Below are 7 crystals that contain magnesium. We calculated their minimum direct gaps with optB86b-vdW, using VASP 6.6.1. We did not relax the structures with the same method. The relaxation was done before, with HSE06. The mean atomic mass is taken from the formula. It is not a result of the calculations.

```
crystal    structure  minimum direct gap (eV)  mean atomic mass (u)
MgInAgSe3         Cm                     0.24                 80.65
Mg2Cd3Se5      I-4m2                     1.18                 78.07
Mg2Cd3Te5      I-4m2                     1.20                102.38
MgZnSe2          R3m                     1.56                 61.91
Mg2Cd3S5       I-4m2                     1.77                 54.61
Mg6Se5S         C2/m                     2.04                 47.73
Mg2CdSeS2     Cmc2_1                     2.31                 50.69
```

Crystals with a larger minimum direct gap tend to have a lower mean atomic mass. Compare Mg2Cd3Te5 (minimum direct gap 1.20 eV, mean atomic mass 102.38 u) with MgInAgSe3 (minimum direct gap 0.24 eV, mean atomic mass 80.65 u). Mg2Cd3Te5 has the larger minimum direct gap, yet the higher mean atomic mass. Going down a group gives this series: Mg2Cd3S5 1.77 eV, Mg2Cd3Se5 1.18 eV, Mg2Cd3Te5 1.20 eV. The minimum direct gap shows no steady rise or fall. Similar minimum direct gap does not mean similar mean atomic mass. Mg2Cd3Se5 has 1.18 eV and Mg2Cd3Te5 has 1.20 eV. But the mean atomic mass is 78.07 u for Mg2Cd3Se5 and 102.38 u for Mg2Cd3Te5. The minimum direct gap is largest for Mg2CdSeS2 (2.31 eV) and smallest for MgInAgSe3 (0.24 eV).